### Crystals of four elements: volume per atom and minimum direct gap

Calculated values of volume per atom and minimum direct gap for 8 crystals of four elements follow. Method: WC, program: GPAW 26.7.0. The mean atomic mass is derived from the composition alone, not from the calculations.

\begin{tabular}{lrrr}
\hline
crystal & volume per atom (Å³) & minimum direct gap (eV) & mean atomic mass (u) \\
\hline
NaGa2AgTe4 (I-4) & 31.72 & 0.70 & 97.59 \\
GaInAsP (Pmm2) & 24.11 & 0.23 & 72.61 \\
AlInAsP (Pmm2) & 23.98 & 1.01 & 61.92 \\
Li2AgPSe4 (I-42m) & 22.82 & 1.46 & 58.58 \\
Rb2KBiF6 (Fm-3m) & 21.46 & 4.77 & 53.30 \\
Ba2LaTaO6 (Pmm2) & 17.81 & 3.20 & 69.05 \\
KLaSn2O6 (P4/mmm) & 13.33 & 2.10 & 51.14 \\
Mg2ZnCdO4 (P4/mmm) & 10.63 & 2.27 & 36.30 \\
\hline
\end{tabular}

The minimum direct gap is largest for Rb2KBiF6 at 4.77 eV and smallest for GaInAsP at 0.23 eV. Where the volume per atom is larger, the minimum direct gap is usually smaller. Counterexample: Rb2KBiF6, volume per atom 21.46 Å³, minimum direct gap 4.77 eV, against KLaSn2O6, volume per atom 13.33 Å³, minimum direct gap 2.10 eV. The volume per atom is larger for Rb2KBiF6, the minimum direct gap larger. The 3 crystals that contain phosphorus have a mean minimum direct gap of 0.90 eV, the others one of 2.61 eV.